**Surface energy and mean nearest-neighbour distance of films with (110) faces**

Here we have 6 films with (110) faces. For each one, the surface energy and mean nearest-neighbour distance were calculated with SevenNet-l3i5 in SevenNet 0.13.0.

| crystal | crystal structure | film | surface energy (J/m²) | mean nearest-neighbour distance (Å) |
|---|---|---|---|---|
| IrRu(110) | P4/mmm | 5.7 Å | 2.714 | 2.72 |
| CoCuRu2(110) | Pmmm | 6.3 Å | 1.917 | 2.55 |
| TiTaSi4(110) | F222 | 8.3 Å | 2.293 | 2.49 |
| Al2CoRu(110) | Heusler | 8.2 Å | 2.074 | 2.48 |
| LiCl(110) | rock salt | 9.0 Å | 0.313 | 2.46 |
| Fe(110) | bcc | 13.8 Å | 1.526 | 2.45 |

Now compare the surface energy with the mean nearest-neighbour distance. Crystals whose surface energy is higher mostly have a larger mean nearest-neighbour distance too. This is a tendency, not a strict rule. Compare TiTaSi4(110) with CoCuRu2(110). The surface energy is 2.293 J/m² for TiTaSi4(110) and 1.917 J/m² for CoCuRu2(110). The mean nearest-neighbour distance is 2.49 Å for TiTaSi4(110) and 2.55 Å for CoCuRu2(110). So here the trend breaks, since the mean nearest-neighbour distance of TiTaSi4(110) is smaller.